We calculated the bulk modulus, shear modulus and mean nearest-neighbour distance of 11 crystals of space group P4/mmm that contain oxygen with MACE-MPA-0, using MACE. The results are listed below.

```
crystal     bulk modulus (GPa)  shear modulus (GPa)  mean nearest-neighbour distance (Å)
HfWO4                   275.62                   98                                2.189
CaZrAl2O6               188.82                  129                                1.982
SrCaNb2O6               181.49                   68                                2.190
KYNb2O6                 177.09                   64                                2.179
BaSrNb2O6               162.80                   73                                2.217
Ba3Zr2TaO9              152.36                   84                                2.265
BaSrTaSnO6               95.69                   68                                2.205
CsNb2BiO7                75.84                   35                                2.140
BaEuO2                   74.28                   46                                2.692
BaSnTeO2                 60.31                   23                                2.579
BaCa2PbO                 43.95                   28                                2.763
```

The bulk modulus is highest for HfWO4, at 275.62 GPa, and lowest for BaCa2PbO, at 43.95 GPa. The bulk modulus and the shear modulus tend to rise together: a higher bulk modulus usually comes with a higher shear modulus. SrCaNb2O6 and Ba3Zr2TaO9 go against this tendency. SrCaNb2O6 has the higher bulk modulus (181.49 GPa against 152.36 GPa), yet its shear modulus is lower: 68 GPa against 84 GPa.